We report ionisation energy and band gap of 15 films that contain lead, all computed with r2SCAN using VASP.

| crystal | crystal structure | film | ionisation energy (eV) | band gap (eV) |
|---|---|---|---|---|
| PbHBrO(100) | Pnma | 7.3 Å | 6.8 | 3.3 |
| Pb2SeS(110) | P4/mmm | 6.0 Å | 4.6 | 1.9 |
| SnPbTeSe(100) | P4/nmm | 4.4 Å | 4.8 | 1.3 |
| Li2GePbS4(100) | I-42m | 16.2 Å | 6.5 | 2.3 |
| Cd4PbS5(010) | C2/m | 3.9 Å | 5.8 | 2.2 |
| SnPb2Se3(100) | Immm | 8.5 Å | 4.6 | 1.2 |
| PbSbS2Br(100) | C2/m | 20.5 Å | 5.2 | 0.9 |
| Sn4PbSe5(110) | I4/mmm | 9.0 Å | 4.2 | 0.5 |
| ZnPbO2(010) | P2_1/m | 5.5 Å | 5.3 | 2.9 |
| GePb2C(11-20) | R3m | 4.0 Å | 4.6 | 0.6 |
| Pb3TeSe2(110) | P2/m | 3.8 Å | 4.4 | 0.6 |
| Cd2Pb3Se5(010) | C2/m | 12.0 Å | 4.8 | 1.3 |
| PbSe(001) | rock salt | 18.5 Å | 4.6 | 1.2 |
| SnPbO3(110) | Cmcm | 6.2 Å | 5.6 | 2.1 |
| PbSO3(010) | P2_1/m | 10.6 Å | 6.4 | 3.5 |

- PbHBrO(100) has the highest ionisation energy (6.8 eV), Sn4PbSe5(110) the lowest (4.2 eV).
- Crystals with a larger band gap mostly have a higher ionisation energy as well.
- The trend does not hold for Pb2SeS(110) and PbSbS2Br(100): with a larger band gap (1.9 eV against 0.9 eV), Pb2SeS(110) has a lower ionisation energy (4.6 eV against 5.2 eV).
- Crystals that contain selenium (7 in total) average 4.6 eV in ionisation energy, the others 5.8 eV.